# Data on band gaps for crystals that contain lead

Using the unnamed code with HSEsol, we calculated the band gaps of 8 crystals that contain lead, and the results are collected in the table. Geometries come from an earlier relaxation with PBEsol. Values of mean atomic mass follow from the formula alone.

```
crystal                    mean atomic mass (u)  band gap (eV)
ScVPb2O6 (Amm2)                           60.63           2.99
ScNbPb2O6 (Amm2)                          64.83           3.69
ScPb2SbO6 (Amm2)                          67.71           2.28
ScTaPb2O6 (Amm2)                          73.63           3.78
HfPbO3 (cubic perovskite)                 86.74           3.42
CdPbSeS (Pmm2)                           107.66           1.35
BaMn2Pb2 (I4/mmm)                        132.32           0.00
Pb5TeSeS3 (R3m)                          133.88           0.66
```

ScTaPb2O6 has the largest band gap in the table, at 3.78 eV, and BaMn2Pb2 the smallest, at 0.00 eV. In general, a larger band gap goes with a lower mean atomic mass in this table. ScTaPb2O6 and ScVPb2O6 run against this tendency: ScTaPb2O6 has the larger band gap of the two (3.78 eV against 2.99 eV), yet its mean atomic mass is higher (73.63 u against 60.63 u). HfPbO3 is another exception: its band gap is larger than that of ScPb2SbO6 (3.42 eV vs. 2.28 eV), yet its mean atomic mass is higher (86.74 u vs. 67.71 u). Along the series ScVPb2O6 2.99 eV, ScNbPb2O6 3.69 eV, ScTaPb2O6 3.78 eV, only one element changes, moving down its group, and the band gap rises at each step.